The table below lists the elastic constant C33 and elastic constant C12 of 12 crystals of space group P3m1 that contain arsenic, all calculated with LDA in CP2K.

| crystal | C33 (GPa) | C12 (GPa) |
|---|---|---|
| Al2BiAs | 119.64 | 41.04 |
| ScAlAs2 | 95.37 | 48.51 |
| Al3BiSbAs | 114.30 | 36.17 |
| GaIn2AsP2 | 138.36 | 46.01 |
| Al4AsP3 | 174.09 | 57.62 |
| LaAlAsP | 117.42 | 33.31 |
| Ca2AsCl | 74.24 | 23.10 |
| AlInSbAs | 119.05 | 41.18 |
| Ga2AsP | 181.23 | 51.41 |
| Al2AsP | 167.13 | 55.08 |
| In2AsP | 125.07 | 48.07 |
| InBAsN | 337.94 | 71.50 |

The highest elastic constant C12 belongs to InBAsN, with 71.50 GPa, and the lowest elastic constant C12 to Ca2AsCl, with 23.10 GPa. If you sort by elastic constant C12, you will see the elastic constant C33 climb along with it for most of the crystals, though not for every one.

For ScAlAs2 and Al2BiAs the rule breaks down. The elastic constant C12 is 48.51 GPa for ScAlAs2 and 41.04 GPa for Al2BiAs, while the elastic constant C33 is 95.37 GPa for ScAlAs2 and 119.64 GPa for Al2BiAs, so the elastic constant C33 of ScAlAs2 is lower. Each step down the group in Al2AsP 55.08 GPa, Ga2AsP 51.41 GPa, In2AsP 48.07 GPa brings a lower value of the elastic constant C12.